**Crystals that contain thorium compared by mean nearest-neighbour distance, density, maximum zone-centre phonon frequency without LO shift and formation energy**

The table below lists the mean nearest-neighbour distance, density, maximum zone-centre phonon frequency without LO shift and formation energy of 8 crystals that contain thorium. I calculated all values with PET-OMat-S in UPET.

| crystal | mean nearest-neighbour distance (Å) | density (g/cm³) | max. phonon at Γ, no LO shift (cm⁻¹) | formation energy (eV/atom) |
|---|---|---|---|---|
| ThPt2Si2 (I4/mmm) | 2.59 | 12.5 | 393 | -1.03 |
| ThFe2Si2 (I4/mmm) | 2.46 | 8.5 | 411 | -0.71 |
| ThCu2Si2 (I4/mmm) | 2.56 | 8.3 | 388 | -0.57 |
| ThCu2Ge2 (I4/mmm) | 2.60 | 9.4 | 240 | -0.50 |
| ThSn (CsCl type) | 3.36 | 10.0 | 110 | -0.42 |
| ThZn4Co (Cmcm) | 2.59 | 8.6 | 239 | -0.19 |
| Th2Cu (I4/mcm) | 3.02 | 11.4 | 132 | -0.08 |
| Th3Na (Cu3Au type) | 3.57 | 9.3 | 185 | 0.36 |

Of all the crystals in the table, Th3Na has the largest mean nearest-neighbour distance, 3.57 Å. The smallest mean nearest-neighbour distance, 2.46 Å, belongs to ThFe2Si2. The mean nearest-neighbour distance and the maximum zone-centre phonon frequency without LO shift largely move against each other: the larger the one, the lower the other, as a rule. ThPt2Si2 and ThCu2Si2 break the pattern. With 2.59 Å, ThPt2Si2 has the larger mean nearest-neighbour distance (against 2.56 Å for ThCu2Si2), while its maximum zone-centre phonon frequency without LO shift of 393 cm⁻¹ is higher than the 388 cm⁻¹ of ThCu2Si2. The mean nearest-neighbour distance barely separates ThCu2Si2 (2.56 Å) from ThCu2Ge2 (2.60 Å). The maximum zone-centre phonon frequency without LO shift does, at 388 cm⁻¹ against 240 cm⁻¹.